Calculated maximum zone-centre phonon frequency without LO shift and mean nearest-neighbour distance for crystals that contain ruthenium

Below are the maximum zone-centre phonon frequency without LO shift and mean nearest-neighbour distance of 8 crystals that contain ruthenium. All values were calculated with PET-OMat-S using UPET.

| crystal | structure | max. phonon at Γ, no LO shift (cm⁻¹) | mean nearest-neighbour distance (Å) |
|---|---|---|---|
| IrRu2MoO8 | Cmm2 | 666.48 | 1.97 |
| Zr2CoNi2RuSi4 | C222 | 481.42 | 2.40 |
| Ni2PtRuSi4 | Pm | 423.90 | 2.34 |
| NiPdRuSi6 | Imm2 | 370.78 | 2.39 |
| Ru4GePb | P-6 | 326.13 | 2.51 |
| Co5Ru3 | P-6m2 | 264.52 | 2.52 |
| Cu5AgPtRu | Pmm2 | 235.51 | 2.57 |
| GaRu | CsCl type | 208.02 | 2.63 |

The maximum zone-centre phonon frequency without LO shift is highest for IrRu2MoO8 and lowest for GaRu, with values of 666.48 cm⁻¹ and 208.02 cm⁻¹. As a rough rule here, the larger the mean nearest-neighbour distance, the lower the maximum zone-centre phonon frequency without LO shift. Compare Zr2CoNi2RuSi4 with Ni2PtRuSi4. The mean nearest-neighbour distance is larger for Zr2CoNi2RuSi4 (2.40 Å against 2.34 Å), but the maximum zone-centre phonon frequency without LO shift of Zr2CoNi2RuSi4 is higher (481.42 cm⁻¹ against 423.90 cm⁻¹).